## Crystals of space group P-3m1: maximum zone-centre phonon frequency without LO shift and elastic constant C44

This table holds 20 crystals of space group P-3m1. Each row gives the maximum zone-centre phonon frequency without LO shift and elastic constant C44, calculated with r2SCAN in the unnamed code.

| crystal | max. phonon at Γ, no LO shift (cm⁻¹) | C44 (GPa) |
|---|---|---|
| Ta2NbC3 | 664 | 258.5 |
| HfTa2C3 | 656 | 250.9 |
| Hf2TaC3 | 662 | 226.9 |
| Hf2TiCN2 | 639 | 197.9 |
| HfTi2C3 | 700 | 190.2 |
| TaMo2C2N | 681 | 127.4 |
| TaMo2 | 231 | 119.0 |
| TiNbN2 | 687 | 112.5 |
| ScInN2 | 572 | 106.9 |
| Ba3ZrSn2O9 | 775 | 101.5 |
| Ba3ZrPb2O9 | 749 | 84.4 |
| Zr2PC | 512 | 60.1 |
| AlGaCu2O4 | 795 | 36.8 |
| ScAlCu2O4 | 771 | 29.0 |
| ScGaCu2O4 | 753 | 25.8 |
| ScInCu2O4 | 737 | 19.8 |
| K3NaSe2O8 | 929 | 16.8 |
| BaCd2Sb2 | 134 | 13.8 |
| ScAlAg2O4 | 730 | 13.4 |
| Ag3Br2Cl | 168 | 12.4 |

The elastic constant C44 ranges from 12.4 GPa for Ag3Br2Cl to 258.5 GPa for Ta2NbC3. In this table the maximum zone-centre phonon frequency without LO shift and the elastic constant C44 show no clear relation. The series ScAlCu2O4 29.0 GPa, ScGaCu2O4 25.8 GPa, ScInCu2O4 19.8 GPa changes one element down a group. The elastic constant C44 shrinks at every step. Group the crystals. Those that contain hafnium (4 of them) average 216.5 GPa in elastic constant C44. The remaining ones average 71.1 GPa.